For 9 films with (11-20) faces, the table gives the electron affinity, minimum direct gap and ionisation energy as calculated with HISS. The calculations were run in the unnamed code. Before these calculations, the structures had been relaxed with r2SCAN.

| crystal | crystal structure | film | electron affinity (eV) | minimum direct gap (eV) | ionisation energy (eV) |
|---|---|---|---|---|---|
| Al3InBAs5(11-20) | R3m | 5.9 Å | 4.44 | 0.80 | 5.22 |
| Ca2SF2(11-20) | P-3m1 | 9.7 Å | 1.20 | 4.31 | 5.49 |
| CuSiAsS(11-20) | R3m | 3.8 Å | 3.82 | 2.29 | 6.10 |
| Ga4BSb2As3(11-20) | R3m | 4.0 Å | 3.57 | 2.39 | 5.75 |
| Al3GaP2N2(11-20) | P3m1 | 3.5 Å | 2.77 | 3.99 | 6.71 |
| ZnMoN2(11-20) | P6_3/mmc | 7.2 Å | 3.35 | 1.12 | 4.47 |
| MgZn2N2(11-20) | P-3m1 | 9.9 Å | 3.09 | 2.12 | 5.21 |
| GaInF6(11-20) | R-3 | 12.9 Å | 5.50 | 6.73 | 12.23 |
| PbTe(11-20) | NiAs type | 13.5 Å | 3.81 | 1.25 | 4.86 |

In this table, the electron affinity and the ionisation energy are not related in any clear way. The electron affinity ranges from 1.20 eV for Ca2SF2(11-20) to 5.50 eV for GaInF6(11-20).